### Table of density, band gap and mean nearest-neighbour distance: crystals that contain oxygen

For 10 crystals that contain oxygen, Quantum ESPRESSO calculations at the PBEsol level give the density, band gap and mean nearest-neighbour distance shown below.

<table>
<tr><th>crystal</th><th>structure</th><th>density (g/cm³)</th><th>band gap (eV)</th><th>mean nearest-neighbour distance (Å)</th></tr>
<tr><td>Au4SO</td><td>P-43m</td><td>11.55</td><td>1.10</td><td>2.081</td></tr>
<tr><td>CsLiTa2O6</td><td>P4/mmm</td><td>7.69</td><td>1.99</td><td>2.167</td></tr>
<tr><td>BaSr4O5</td><td>Immm</td><td>5.34</td><td>2.43</td><td>2.545</td></tr>
<tr><td>Ba2ZrTiO6</td><td>Amm2</td><td>6.11</td><td>2.76</td><td>2.122</td></tr>
<tr><td>BaSrScTaO6</td><td>F-43m</td><td>6.78</td><td>3.15</td><td>2.169</td></tr>
<tr><td>BaSrTaAlO6</td><td>F-43m</td><td>7.21</td><td>3.63</td><td>2.114</td></tr>
<tr><td>LiPO3</td><td>R-3c</td><td>2.69</td><td>3.73</td><td>1.619</td></tr>
<tr><td>La2WO6</td><td>I-42m</td><td>6.30</td><td>4.05</td><td>2.063</td></tr>
<tr><td>CaCO3</td><td>Pnma</td><td>2.70</td><td>4.75</td><td>1.501</td></tr>
<tr><td>SiO2</td><td>P6_422</td><td>2.42</td><td>5.55</td><td>1.613</td></tr>
</table>

Of all entries, BaSr4O5 has the largest mean nearest-neighbour distance (2.545 Å) and CaCO3 the smallest (1.501 Å). A larger mean nearest-neighbour distance tends to go with a smaller band gap. BaSrScTaO6 and Au4SO break the pattern. The mean nearest-neighbour distance of BaSrScTaO6 is larger (2.169 Å against 2.081 Å), but its band gap is larger (3.15 eV against 1.10 eV). Mean nearest-neighbour distance barely separates Au4SO from BaSrTaAlO6 (2.081 Å, 2.114 Å). Band gap does: 1.10 eV against 3.63 eV. Some of these crystals exist only on paper, and calculations like these do not show which can be made.